We calculated the net spin moment per atom, density and volume per atom of 6 crystals of space group P4/mmm that contain iridium with PBEsol, using Quantum ESPRESSO 7.5. The results are shown in the table below. The column with the mean atomic mass is different from the others, because it depends only on the formula and not on any calculation.

```
crystal    net moment per atom (μB)  density (g/cm³)  volume per atom (Å³)  mean atomic mass (u)
CoIr                           0.54           17.142                12.164                125.58
Co2IrMo                        0.16           13.772                12.239                101.51
Ir2Pb2O5                       0.19           11.826                13.711                 97.65
Sr2Ir2O5                       0.18            8.777                13.447                 71.07
Ca2Ir2O5                       0.17            7.775                12.924                 60.51
Sr2IrSnO6                      0.08            7.544                12.813                 58.22
```

The mean atomic mass and the net spin moment per atom tend to go together here. In most cases, a crystal whose mean atomic mass is higher also has a net spin moment per atom that is larger, although there can be exceptions. We can see an exception when we compare Co2IrMo with Sr2Ir2O5. Co2IrMo has the higher mean atomic mass (101.51 u against 71.07 u), and yet its net spin moment per atom of 0.16 μB is smaller than the 0.18 μB of Sr2Ir2O5.